## Antimony-doped crystals: distance to the site's neighbours and change in volume per atom

The table below lists the distance to the site's neighbours and change in volume per atom of 11 antimony-doped crystals, as calculated with PBEsol in VASP 6.6.1.

| crystal | crystal structure | defect | mean distance to neighbours (Å) | change in volume (%) |
|---|---|---|---|---|
| Ga3InAs4 | P3m1 | Sb-doped, cell of 48 atoms | 2.618 | 0.985 |
| CoSnO2 | R-3m | Sb-doped, cell of 28 atoms | 2.235 | 0.328 |
| Si3N4 | I-43d | Sb-doped, cell of 28 atoms | 2.083 | 5.041 |
| CaPbF4 | R-3m | Sb-doped, −1% biaxial strain in the (0001) plane, cell of 24 atoms | 2.499 | 0.259 |
| PtTe | R-3m | Sb-doped, +1% biaxial strain in the (0001) plane, cell of 28 atoms | 2.610 | -0.379 |
| ZnSnSe2 | Pm | Sb-doped, cell of 32 atoms | 3.253 | -0.755 |
| Mg2Ge | antifluorite | Sb-doped, cell of 24 atoms | 2.928 | 2.422 |
| MnSe | R-3m | Sb-doped, cell of 28 atoms | 2.735 | 0.545 |
| HfSiC2 | P6_3mc | Sb-doped, +0.8% biaxial strain in the (0001) plane, cell of 32 atoms | 2.163 | 1.749 |
| LiAlGe | half-Heusler | Sb-doped, cell of 48 atoms | 2.748 | 1.207 |
| Hf2MoSiC4 | P3m1 | Sb-doped, cell of 32 atoms | 2.187 | 0.140 |

Comparing the distance to the site's neighbours with the change in volume per atom across the table reveals no evident trend. Of all entries, the distance to the site's neighbours is largest for Sb-doped ZnSnSe2 and smallest for Sb-doped Si3N4, the values being 3.253 Å and 2.083 Å respectively.